Calculation setup: PBE, code VASP 6.6.1. The table gives Debye temperature, lattice parameter a and longitudinal speed of sound for 9 crystals of space group P312 that contain oxygen.

```
crystal,elastic Debye temperature (K),a (Å),longitudinal speed of sound (km/s)
TaPbAsO6,333.9,5.21,4.7
PbSbAsO6,371.5,5.19,5.1
KAuSeO6,309.6,5.12,4.2
SrNbAsO6,421.0,5.19,5.8
CdMoSnO6,342.8,5.34,5.0
BaNbSbO6,346.9,5.42,5.1
BaNbAsO6,375.1,5.22,5.4
NbPbAsO6,348.5,5.21,5.0
CaNbAsO6,469.4,5.15,6.2
```

- Lattice parameter a ranges from 5.12 Å for KAuSeO6 to 5.42 Å for BaNbSbO6.
- Sorted by lattice parameter a, the Debye temperature values are scattered without a clear pattern.
- Lattice parameter a increases steadily down the group: CaNbAsO6 5.15 Å, SrNbAsO6 5.19 Å, BaNbAsO6 5.22 Å.